### Lattice parameter b, formation energy, density and lattice parameter a of crystals of space group I222 that contain sulfur

Values of lattice parameter b, formation energy, density and lattice parameter a for 6 crystals of space group I222 that contain sulfur. They were calculated in MACE with MACE-MPA-0.

```
crystal,b (Å),formation energy (eV/atom),density (g/cm³),a (Å)
Na4ZnCdS4,6.66,-0.94,2.83,6.42
K3NbAg6P2S12,8.77,-0.56,3.74,6.66
K3Nb2Ag6PS12,9.06,-0.63,3.77,6.68
Cs4MnCoS4,7.59,-0.89,3.87,6.23
GaInS2,7.75,-0.45,4.25,6.44
GaTlS2,7.63,-0.33,5.67,6.62
```

The largest lattice parameter b is that of K3Nb2Ag6PS12, at 9.06 Å. The smallest lattice parameter b is that of Na4ZnCdS4, at 6.66 Å. A larger lattice parameter b mostly goes with a larger lattice parameter a in this table. An example that breaks the trend is Cs4MnCoS4, whose lattice parameter b of 7.59 Å is larger than the 6.66 Å of Na4ZnCdS4, but whose lattice parameter a of 6.23 Å is smaller than the 6.42 Å of Na4ZnCdS4.